Films that contain germanium: ionisation energy, minimum direct gap, electron affinity and surface energy

Calculations with PBEsol in VASP 6.6.1 gave the ionisation energy, minimum direct gap, electron affinity and surface energy of 16 films that contain germanium, which are collected in the table.

```
crystal,crystal structure,film,ionisation energy (eV),minimum direct gap (eV),electron affinity (eV),surface energy (J/m²)
Si3GeC2(100),Imm2,8.0 Å,5.203,0.33,5.0,1.6
ScGe2SbTe5(010),Cm,8.9 Å,4.666,0.42,4.4,0.3
SiGe5C2(11-20),P3m1,3.6 Å,4.662,0.45,4.2,0.6
MgGeN2(11-20),P3m1,16.0 Å,4.634,0.57,4.1,1.1
GeSnSb2Te3Se2(010),Cm,11.8 Å,4.565,0.58,4.0,0.2
Ge2BiSbTe5(010),Cm,6.0 Å,4.502,0.65,3.9,0.1
Ge4SnTe4S(11-20),R3m,4.2 Å,4.617,0.71,3.9,0.3
Ca4SiGe(101),P4/mmm,4.1 Å,2.783,0.71,2.2,0.5
ZnGeO3(11-20),R3c,10.1 Å,7.010,1.13,5.9,1.2
GeO2(110),rutile,9.4 Å,7.672,1.24,6.4,1.1
SrGeTeO6(11-20),P312,7.6 Å,6.783,1.52,5.3,1.2
BeGeAs2(11-20),P3m1,3.8 Å,5.596,1.54,4.2,0.6
TiGeO4(001),P2_1/c,9.8 Å,6.826,1.98,4.8,1.2
GeTe2O6(010),P2_1/c,10.3 Å,6.864,2.53,4.3,0.8
SiGeO4(001),P2_1/c,9.3 Å,7.184,2.60,4.6,1.8
ZrGe2O6(10-11),P-31m,12.4 Å,7.120,3.25,3.9,1.1
```

The data show that a higher ionisation energy is usually found alongside a larger minimum direct gap. Ca4SiGe(101) and Si3GeC2(100) do not follow the tendency. The minimum direct gap is 0.71 eV for Ca4SiGe(101) and 0.33 eV for Si3GeC2(100), so larger for Ca4SiGe(101), while the ionisation energy of Ca4SiGe(101) (2.783 eV) is lower than that of Si3GeC2(100) (5.203 eV). For the 7 entries that contain oxygen, the mean minimum direct gap comes to 2.04 eV. The rest of the table averages 0.66 eV.